**Minimum optical phonon frequency and mean nearest-neighbour distance across crystals of four elements, calculated values**

For 11 crystals of four elements I calculated the minimum optical phonon frequency and mean nearest-neighbour distance with MACE-MPA-0 in MACE 0.3.16. The results are in the table that follows.

| crystal | structure | min. optical phonon at Γ (cm⁻¹) | mean nearest-neighbour distance (Å) |
|---|---|---|---|
| Cd3Hg3Te5S | Pmmm | −42.03 | 2.964 |
| LaSmPt2Rh2 | Imm2 | 61.45 | 2.885 |
| KMg2InS4 | I-42m | 83.25 | 2.559 |
| TiGaNiCu | P4mm | 121.47 | 2.558 |
| Ti4Ni3PdSi4 | Pm | 120.80 | 2.418 |
| Hf2TiWC4 | C2/m | 84.02 | 2.220 |
| SrCa3Nb2O9 | P-3m1 | −232.47 | 2.114 |
| Y2HfNbO7 | Cm | −35.21 | 2.081 |
| ScAl2InO6 | I-42m | −291.84 | 1.942 |
| Li2Mn3CdO8 | R-3m | 91.17 | 1.939 |
| Li2Pd3SN8 | R-3m | 32.22 | 1.889 |

No crystal in the table exceeds Cd3Hg3Te5S in mean nearest-neighbour distance (2.964 Å), and none falls below Li2Pd3SN8 (1.889 Å). Within this table, the minimum optical phonon frequency does not follow the mean nearest-neighbour distance in either direction. ScAl2InO6 and Li2Mn3CdO8 have nearly the same mean nearest-neighbour distance (1.942 Å and 1.939 Å) but clearly different minimum optical phonon frequencies (−291.84 cm⁻¹ and 91.17 cm⁻¹). The phonon table uses negative numbers for imaginary frequencies. If the table contains one, the structure is not stable in the form shown, and I treat it accordingly.